For 16 crystals of space group Fmm2, lattice parameter c, lattice parameter b, Poisson's ratio and shear modulus were calculated with r2SCAN using the unnamed plane-wave code. The results are listed below.

| crystal | c (Å) | b (Å) | Poisson's ratio | shear modulus (GPa) |
|---|---|---|---|---|
| TiZnCu2Se2S2 | 10.802 | 7.77 | 0.371 | 22 |
| Ga2Ag2TeSe3 | 12.808 | 8.19 | 0.353 | 17 |
| Zn3CdTe2Se2 | 11.946 | 8.53 | 0.311 | 23 |
| Al2Ga2AsP3 | 11.025 | 7.81 | 0.245 | 52 |
| Si3Sn | 10.184 | 9.65 | 0.262 | 40 |
| ZnCd3Te2Se2 | 12.398 | 8.87 | 0.342 | 17 |
| Ga3InSb2As2 | 12.013 | 8.52 | 0.248 | 35 |
| Si9Ge2Sn | 9.732 | 11.80 | 0.254 | 46 |
| GaIn3Sb2As2 | 12.455 | 8.83 | 0.275 | 27 |
| ZnCu2SnSe2S2 | 11.151 | 7.88 | 0.319 | 29 |
| Si9GeSn2 | 9.944 | 11.95 | 0.258 | 43 |
| In2Ag2TeSe3 | 12.754 | 8.68 | 0.370 | 14 |
| Sc2Ag2TeSe3 | 12.133 | 8.79 | 0.420 | 8 |
| AlGaIn2As2P2 | 11.623 | 8.18 | 0.268 | 39 |
| Al2Ga2As3P | 11.231 | 7.95 | 0.243 | 48 |
| ZnCu2PbSe2S2 | 11.176 | 7.99 | 0.342 | 23 |

Shear modulus generally runs against Poisson's ratio: crystals whose Poisson's ratio is higher mostly have a lower shear modulus. Compare Si3Sn and Ga3InSb2As2: Si3Sn has the higher Poisson's ratio (0.262, 0.248), yet its shear modulus of 40 GPa is higher than that of Ga3InSb2As2, 35 GPa.